Here, 13 point defects in crystals that contain aluminium are listed with their defect formation energy and outward shift of the neighbours. Each value was computed with PET-MAD-S 1.6 in UPET.

| crystal | crystal structure | defect | defect formation energy (eV) | mean outward shift of neighbours (Å) |
|---|---|---|---|---|
| AlP | Imm2 | P-on-Al antisite, +0.8% biaxial strain in the (110) plane, cell of 32 atoms | 4.43 | -0.1 |
| AlGaAg2Se4 | I-4 | Ag-on-Al antisite, cell of 32 atoms | 3.24 | 0.2 |
| GaAlSb2 | Cm | Ga vacancy (site 1 of 3), cell of 35 atoms | 2.62 | -0.3 |
| Be2AlGaIr4 | R-3m | Be vacancy, cell of 31 atoms | 2.36 | 0.0 |
| NbAl10Mo | P312 | Al vacancy (site 5 of 5), cell of 35 atoms | 1.77 | 0.0 |
| Zr2Al4C5 | R-3m | C vacancy (next to 3 Al and 3 Zr), cell of 32 atoms | 1.11 | 0.1 |
| TiAl6Mo | C2/m | Mo-on-Al antisite (next to 8 Al, 1 Mo and 3 Ti), cell of 24 atoms | 1.03 | 0.0 |
| AlInSbN | R3m | N vacancy, cell of 27 atoms | 0.70 | -0.7 |
| AlIn3Sb3As | R3m | As-on-Al antisite, cell of 32 atoms | 0.52 | 0.1 |
| Al6Cu5Ir | Pmmm | Cu vacancy (next to 8 Al, 5 Cu and 1 Ir), cell of 23 atoms | 0.09 | 0.0 |
| AlGa2InSb4 | Cm | Ga-on-Al antisite, cell of 32 atoms | 0.05 | 0.0 |
| Al3Ag | Cmmm | Al-on-Ag antisite, cell of 32 atoms | 0.00 | 0.0 |
| AlIr | R-3m | Al-on-Ir antisite, cell of 32 atoms | -0.24 | 0.0 |

The defect formation energy does not show a clear connection to the outward shift of the neighbours here. The highest defect formation energy in the table belongs to the P-on-Al antisite in AlP (4.43 eV). The lowest defect formation energy belongs to the Al-on-Ir antisite in AlIr (-0.24 eV). The defect energies assume exchange of atoms with the pure elements. The defects themselves are neutral.